We ran CHGNet 0.3.0+D3(BJ) in the chgnet package on 8 point defects in crystals that contain selenium. What came out is the change in volume per atom and distance to the site's neighbours you see in the table.

```
crystal    crystal structure                                            defect  change in volume (%)  mean distance to neighbours (Å)
MoSeS                    R3m  11.1% Cl, −3% biaxial strain in the (0001) plane                   0.7                            2.473
GaIn3Se4                P3m1                         S-doped, cell of 32 atoms                  -0.8                            2.543
HfSnSe4                P-3m1                        As-doped, cell of 24 atoms                   0.5                            2.674
Zn2TeSe                P-4m2                                          12.5% Sb                  -0.5                            2.593
Cd2HgSeS2               P3m1                        Cl-doped, cell of 36 atoms                   0.9                            2.790
SnSeS                   P3m1                                             20% P                  -1.2                            2.436
WSeS                   P-3m1                                           12.5% P                  -0.7                            2.439
Mo4Se5S3                  Cm                                             20% P                  -2.3                            2.425
```

For the change in volume per atom, the two ends are Cl-doped Cd2HgSeS2 at 0.9 % and Mo4Se5S3 with 20% P at -2.3 %. Now compare the distance to the site's neighbours with the change in volume per atom. A larger distance to the site's neighbours mostly comes with a larger change in volume per atom.

Here's an exception. The distance to the site's neighbours of Zn2TeSe with 12.5% Sb, 2.593 Å, is larger than the 2.473 Å of MoSeS with 11.1% Cl. Even so, the change in volume per atom of Zn2TeSe with 12.5% Sb is smaller: -0.5 %, where MoSeS with 11.1% Cl has 0.7 %. The distance to the site's neighbours of WSeS with 12.5% P is 2.439 Å. For Mo4Se5S3 with 20% P it's 2.425 Å. Almost the same. But the change in volume per atom is -0.7 % for one and -2.3 % for the other.